Calculated formation energy and volume per atom of crystals of space group R3m

For each of 14 crystals of space group R3m, the table gives the formation energy and volume per atom as calculated with TPSS in VASP.

\begin{tabular}{lrr}
\hline
crystal & formation energy (eV/atom) & volume per atom (Å³) \\
\hline
ZrHf2CN & -1.1622 & 14.680 \\
GaInN2 & -0.1231 & 13.769 \\
Si4GePbN8 & -0.2975 & 9.808 \\
SiGe3 & 0.0245 & 22.752 \\
AlInO3 & -2.0062 & 10.443 \\
SiSn3 & 0.1242 & 31.829 \\
Al2PN & -0.7083 & 15.136 \\
InAlN2 & -0.5647 & 13.133 \\
Tl3AsO3 & -0.8342 & 21.288 \\
Si6Ge7Sn & 0.0680 & 22.861 \\
SiC3 & 0.3635 & 8.172 \\
Tl3AsSe3 & -0.3267 & 29.540 \\
Tl3AsS3 & -0.3123 & 27.167 \\
IrHS2 & -0.2141 & 17.126 \\
\hline
\end{tabular}

Of the crystals listed, SiC3 has the highest formation energy (0.3635 eV/atom) and AlInO3 the lowest (-2.0062 eV/atom). Sorting by formation energy does not bring the values of volume per atom into any recognizable order.